LDA calculations in Quantum ESPRESSO gave the densities of states near the Fermi level listed here for 9 crystals that contain zirconium. Before these calculations, the structures were relaxed using PBE. Unlike the other columns, the mean atomic mass is fixed by the formula.

| crystal | DOS within 0.2 eV of the Fermi level (states/eV per atom) | mean atomic mass (u) |
|---|---|---|
| ZrHfN2 (P-6m2) | 0.3 | 74.43 |
| Zr2HfCN2 (I4mm) | 0.3 | 66.83 |
| ZrC (rock salt) | 0.2 | 51.62 |
| Zr2Mo3Sn2C3 (P3m1) | 0.7 | 74.38 |
| Zr2Al (I4/mcm) | 1.1 | 69.81 |
| ZrNiSi2 (P4/mmm) | 0.5 | 51.52 |
| ZrV3Si4 (Pm) | 0.8 | 44.55 |
| Zr2CN (C2/m) | 0.3 | 52.12 |
| ZrNbPb2O6 (P4/mmm) | 0.4 | 69.45 |

The mean atomic mass does not follow the density of states near the Fermi level in any clear way here. The density of states near the Fermi level is highest for Zr2Al, at 1.1 states/eV per atom, and lowest for ZrC, at 0.2 states/eV per atom. The 3 crystals that contain nitrogen average 0.3 states/eV per atom in density of states near the Fermi level, the others 0.6 states/eV per atom.